## The Young's modulus, elastic constant C13 and lattice parameter a of crystals of space group I4/mmm that contain antimony

For 8 crystals of space group I4/mmm that contain antimony we compute the Young's modulus, elastic constant C13 and lattice parameter a with PBEsol, using the unnamed plane-wave code, and collect the results in the table below.

<table>
<tr><th>crystal</th><th>Young's modulus (GPa)</th><th>C13 (GPa)</th><th>a (Å)</th></tr>
<tr><td>La2Sb</td><td>78.9</td><td>36.9</td><td>4.57</td></tr>
<tr><td>BaNbSb2</td><td>77.4</td><td>33.8</td><td>4.22</td></tr>
<tr><td>Ca4Sb2O</td><td>86.8</td><td>28.4</td><td>4.64</td></tr>
<tr><td>Ca2Sb</td><td>65.7</td><td>19.1</td><td>4.70</td></tr>
<tr><td>Ba2Sb</td><td>39.3</td><td>16.5</td><td>5.11</td></tr>
<tr><td>SrCaSb</td><td>61.8</td><td>15.6</td><td>4.83</td></tr>
<tr><td>K5Sr2Sb3</td><td>26.4</td><td>10.5</td><td>5.66</td></tr>
<tr><td>K5Ba2Sb3</td><td>21.3</td><td>10.1</td><td>5.81</td></tr>
</table>

Among these crystals, Ca4Sb2O has the highest Young's modulus, 86.8 GPa, and K5Ba2Sb3 the lowest, 21.3 GPa. On the whole, the Young's modulus falls as the lattice parameter a rises, although the trend admits exceptions. Compare Ca4Sb2O with BaNbSb2. The lattice parameter a of Ca4Sb2O is larger (4.64 Å against 4.22 Å), while its Young's modulus is higher (86.8 GPa against 77.4 GPa). The mean Young's modulus is 71.4 GPa among the 3 crystals that contain calcium and 48.7 GPa among the others.